**Results for point defects in crystals that contain phosphorus: change in volume per atom and substitution energy**

For 14 point defects in crystals that contain phosphorus, the change in volume per atom and substitution energy were calculated with PBE using VASP. The results are collected in the following table.

```
crystal        crystal structure                                                              defect  change in volume (%)  substitution energy (eV)
Al4PN3                        Pm  O-doped, +1.5% biaxial strain in the (001) plane, cell of 32 atoms                   0.7                     -0.91
CoP3                        Im-3                                          Ir-doped, cell of 32 atoms                   2.0                     -0.31
AlInSbP                      R3m                                          Te-doped, cell of 28 atoms                   0.7                     -0.14
GaPO4                        I-4                                           V-doped, cell of 30 atoms                   4.7                     -0.05
AlGa2PN2                      Cm                                          Si-doped, cell of 24 atoms                   2.9                      0.33
GaIn2As2P                   P3m1                                          Ge-doped, cell of 24 atoms                   1.0                      1.00
Al4In4Sb3AsP4                R3m                                          Pb-doped, cell of 32 atoms                   1.5                      1.18
BPO4                         I-4                                          Si-doped, cell of 30 atoms                   2.9                      1.18
AlIn5As4P2                    Pm                                          Si-doped, cell of 24 atoms                  -0.4                      1.49
AlGa3P4                     Amm2                                          Ge-doped, cell of 32 atoms                   0.9                      1.62
B2PN                          Cm                                          Si-doped, cell of 32 atoms                   4.6                      1.88
Al3GaSb2P2                 P-4m2                                           C-doped, cell of 32 atoms                  -3.5                      2.09
GaBP2                      P-4m2                                          Sn-doped, cell of 32 atoms                   1.5                      2.13
Ir2P                antifluorite                                          Se-doped, cell of 24 atoms                   1.6                      2.87
```

Knowledge of the change in volume per atom of a crystal in this table gives little indication of its substitution energy. A comparison of group means shows that the 3 crystals that contain antimony average -0.4 % in change in volume per atom, and the others 2.0 %. Each defect is taken as neutral. The energies assume that atoms are exchanged with the pure elements.